I ran rev-vdW-DF2 calculations in Quantum ESPRESSO for 9 arsenic-doped crystals, and the table gives their distance to the site's neighbours and change in volume per atom.

```
crystal     crystal structure                      defect  mean distance to neighbours (Å)  change in volume (%)
WMoTeS3                  P3m1  As-doped, cell of 24 atoms                            2.562                  -0.2
NbWMo2Se8               P-6m2  As-doped, cell of 36 atoms                            2.554                  -0.4
Mo2Te3Se                 P3m1  As-doped, cell of 24 atoms                            2.553                  -0.9
W2Mo2Te3S5               P3m1  As-doped, cell of 36 atoms                            2.585                  -0.9
HfTaSe4                 P-3m1  As-doped, cell of 24 atoms                            2.647                  -1.0
Zr2Se3S                  P3m1  As-doped, cell of 24 atoms                            2.678                  -1.4
ScGe2SbTe5               P3m1  As-doped, cell of 36 atoms                            2.892                  -1.5
Ge2Bi2Te5               P-3m1  As-doped, cell of 36 atoms                            2.922                  -2.0
GeBi2Te4                 R-3m  As-doped, cell of 28 atoms                            2.948                  -2.5
```

In this set, As-doped GeBi2Te4 has the largest distance to the site's neighbours and As-doped Mo2Te3Se the smallest distance to the site's neighbours, with values of 2.948 Å and 2.553 Å. Crystals with a larger distance to the site's neighbours mostly have a smaller change in volume per atom. An exception to this is As-doped WMoTeS3. Its distance to the site's neighbours (2.562 Å) is larger than that of As-doped Mo2Te3Se (2.553 Å), yet its change in volume per atom (-0.2 %) is larger than the -0.9 % of As-doped Mo2Te3Se. The mean distance to the site's neighbours is 2.921 Å for the 3 crystals that contain germanium and 2.596 Å for all other crystals in the table.